Table of minimum direct gaps for crystals that contain gallium

The minimum direct gaps in this table belong to 10 crystals that contain gallium and result from calculations with HSE06@PBE in GPAW. Before these calculations, another method, PBE, relaxed the structures. The formula alone fixes the mean atomic mass, so this column does not come from the calculations.

| crystal | structure | mean atomic mass (u) | minimum direct gap (eV) |
|---|---|---|---|
| Al2GaInO6 | P-6m2 | 33 | 3.398 |
| Sr2TaGaO6 | C2/m | 52 | 5.919 |
| GaBSbP | R3m | 58 | 1.748 |
| NaGaO2 | P6_3/mmc | 31 | 2.834 |
| Al2GaIn2P5 | Cm | 51 | 2.214 |
| CsGaS2 | C2/c | 67 | 4.040 |
| Ga3InN4 | P-6m2 | 48 | 1.705 |
| Y2GaBN4 | Cm | 39 | 1.540 |
| GaI3O9 | P6_3 | 46 | 4.728 |
| Ga3AlN4 | P3m1 | 37 | 3.393 |

The mean atomic mass and the minimum direct gap show no clear relation in this table. Sr2TaGaO6 has the largest minimum direct gap in the table, 5.919 eV, and Y2GaBN4 has the smallest, 1.540 eV.